### The effective electron mass and band gap of crystals of three elements

The table lists the effective electron mass and band gap of 7 crystals of three elements, calculated with PBE in SIESTA. All structures had already been relaxed with PBEsol. The calculations here used those structures. A note on the mass column. No calculation is needed for it. It comes from the chemical formula alone.

```
crystal                    mean atomic mass (u)  electron mass (mₑ)  band gap (eV)
MgHf2O5 (Cmcm)                               58                 1.6           4.95
LaLuO3 (P2_1/m)                              72                 1.4           3.86
SrZrO3 (cubic perovskite)                    45                 0.5           3.28
Si2GeN4 (Pm)                                 26                 0.5           3.77
Hf3SnO8 (Pmm2)                               65                 0.5           2.77
ZnCd3F8 (Cmmm)                               46                 0.4           3.09
YIn3O6 (R3)                                  53                 0.3           2.00
```

Which crystal has the largest band gap? It is MgHf2O5, at 4.95 eV. The smallest belongs to YIn3O6, at 2.00 eV. Now compare effective electron mass and band gap. Crystals with a larger effective electron mass mostly have a larger band gap as well. This is a tendency, not a strict rule. The trend does not hold for every pair. Compare Hf3SnO8 with ZnCd3F8. The effective electron mass of Hf3SnO8 is 0.5 mₑ, that of ZnCd3F8 is 0.4 mₑ. But the band gap of Hf3SnO8 is smaller, at 2.77 eV against 3.09 eV.